### Mean nearest-neighbour distance, maximum atomic spin moment and work function of films with (0001) faces from calculation

The table below gives the mean nearest-neighbour distance, maximum atomic spin moment and work function for 10 films with (0001) faces. All values were obtained from PBE calculations carried out in the unnamed code.

| crystal | crystal structure | film | mean nearest-neighbour distance (Å) | max. spin moment of an atom (μB) | work function (eV) |
|---|---|---|---|---|---|
| Nd(0001) | P6_3/mmc | 5.9 Å | 3.519 | 3.9 | 3.04 |
| Fe2O3(0001) | R-3c | 8.9 Å | 1.873 | 3.3 | 3.85 |
| Fe3Co2(0001) | – | 8 Å, Co at the surface | 2.366 | 2.7 | 4.33 |
| Co5Ag2(0001) | – | 14 Å, Ag at the surface | 2.455 | 1.7 | 4.76 |
| TiCoO3(0001) | R-3 | 9.3 Å | 1.899 | 2.5 | 4.77 |
| Co5Ni2(0001) | – | 14 Å, Ni at the surface | 2.464 | 1.7 | 4.89 |
| Co(0001) | – | 14 Å, Co at the surface | 2.444 | 1.8 | 4.97 |
| Co3Mo(0001) | P6_3/mmc | 6.1 Å | 2.475 | 0.9 | 4.98 |
| Co3W(0001) | P6_3/mmc | 4.1 Å | 2.390 | 0.8 | 4.99 |
| MgCuO3(0001) | R-3 | 13.7 Å | 1.936 | 0.6 | 7.15 |

A larger maximum atomic spin moment is, for most of the crystals, accompanied by a smaller work function. Comparing Co(0001) and Co5Ag2(0001) shows a deviation from this behaviour, since Co(0001) combines a larger maximum atomic spin moment (1.8 μB against 1.7 μB) with a work function that is larger (4.97 eV against 4.76 eV).